### Minimum direct gaps calculated for crystals that contain germanium

The values in the table were obtained from RPBE calculations in GPAW 26.7.0 and cover the minimum direct gaps of 14 crystals that contain germanium. The crystal structures had been relaxed beforehand with PBE. The mean atomic mass was taken from the chemical formula and was not calculated.

| crystal | mean atomic mass (u) | minimum direct gap (eV) |
|---|---|---|
| SiGeO4 (Cmmm) | 27.45 | 2.523 |
| GeSnO3 (Amm2) | 47.87 | 2.205 |
| HfTiGe2O6 (Pmm2) | 46.76 | 2.114 |
| Si4GeSnN8 (Pm) | 29.70 | 2.779 |
| Si3GeO8 (C2) | 23.74 | 4.842 |
| GeO2 (Pbcn) | 34.88 | 1.507 |
| TiGeO4 (Pmn2_1) | 30.75 | 1.617 |
| Ge3TeSeS (Cm) | 76.09 | 0.635 |
| GeSnO4 (Cmmm) | 42.56 | 0.707 |
| ZrTiGe2O8 (P-42m) | 34.36 | 1.519 |
| SiGe (R-3m) | 50.36 | 0.902 |
| Zr3GeO8 (I-42m) | 39.52 | 4.201 |
| Ge3N4 (P6_3/m) | 39.13 | 1.946 |
| SiGe (zinc blende) | 50.36 | 1.476 |

Crystals with a higher mean atomic mass mostly had a smaller minimum direct gap. GeSnO3 did not follow this tendency. Its mean atomic mass was higher than that of GeO2 (47.87 u against 34.88 u), yet its minimum direct gap was larger, at 2.205 eV against 1.507 eV. Zr3GeO8 and Ge3N4 had nearly the same mean atomic mass (39.52 u and 39.13 u) but a clearly different minimum direct gap: 4.201 eV against 1.946 eV.